## Films with (11-20) faces that contain lead: work function, surface energy and band gap

The table below contains 8 films with (11-20) faces that contain lead. For each of them it gives the work function, surface energy and band gap, which were calculated with PBEsol using VASP.

\begin{tabular}{lrrrrr}
\hline
crystal & crystal structure & film & work function (eV) & surface energy (J/m²) & band gap (eV) \\
\hline
Si7Pb(11-20) & R3m & 3.9 Å & 4.4 & 0.908 & 0.0 \\
PtPb(11-20) & NiAs type & 6.5 Å & 4.4 & 0.902 & 0.0 \\
SiGe2Pb(11-20) & R3m & 6.2 Å & 4.7 & 0.637 & 0.0 \\
Sn2PbS3(11-20) & P-3m1 & 6.1 Å & 4.0 & 0.565 & 0.0 \\
SnPb4Se5(11-20) & R-3m & 6.4 Å & 4.1 & 0.544 & 0.0 \\
PbS(11-20) & NiAs type & 10.2 Å & 4.3 & 0.464 & 0.0 \\
SnPb(11-20) & R-3m & 8.5 Å & 3.8 & 0.413 & 0.0 \\
CdPb(11-20) & WC type & 10.2 Å & 3.8 & 0.375 & 0.0 \\
\hline
\end{tabular}

In most cases, a crystal whose work function is larger also has a surface energy that is higher, although there are exceptions. PbS(11-20) and Sn2PbS3(11-20) go against this tendency. The work function of PbS(11-20) (4.3 eV) is larger than that of Sn2PbS3(11-20) (4.0 eV), yet its surface energy (0.464 J/m²) is lower than the surface energy of Sn2PbS3(11-20) (0.565 J/m²).